# Computed elastic constant C33, elastic constant C13, Poisson's ratio and bulk modulus of crystals that contain tantalum

In this experiment 7 crystals that contain tantalum were calculated with PET-OMat-S in UPET, and their elastic constant C33, elastic constant C13, Poisson's ratio and bulk modulus are set out below.

| crystal | C33 (GPa) | C13 (GPa) | Poisson's ratio | bulk modulus (GPa) |
|---|---|---|---|---|
| TaN (WC type) | 771.0 | 154.1 | 0.237 | 341 |
| TaCrC2 (P-6) | 575.1 | 186.2 | 0.347 | 294 |
| ZrTa2Nb2WN6 (P-6) | 570.0 | 151.9 | 0.263 | 280 |
| TaW2N3 (R32) | 569.1 | 230.1 | 0.293 | 345 |
| TiTaNbCo9 (P4mm) | 291.1 | 166.6 | 0.280 | 208 |
| TaRh (P4/nmm) | 244.4 | 164.8 | 0.373 | 206 |
| Ta2AlCu (P4/mmm) | 209.3 | 128.8 | 0.337 | 164 |

The elastic constant C33 ranges from 209.3 GPa for Ta2AlCu to 771.0 GPa for TaN. The bulk modulus and the elastic constant C33 broadly go together: crystals whose bulk modulus is higher mostly have a higher elastic constant C33. A departure from this is found for TaW2N3 and TaCrC2. Although the bulk modulus of TaW2N3 is higher (345 GPa versus 294 GPa), its elastic constant C33 is lower (569.1 GPa versus 575.1 GPa). Averaged over the 3 crystals that contain nitrogen, the elastic constant C33 is 636.7 GPa, against 330.0 GPa for the others.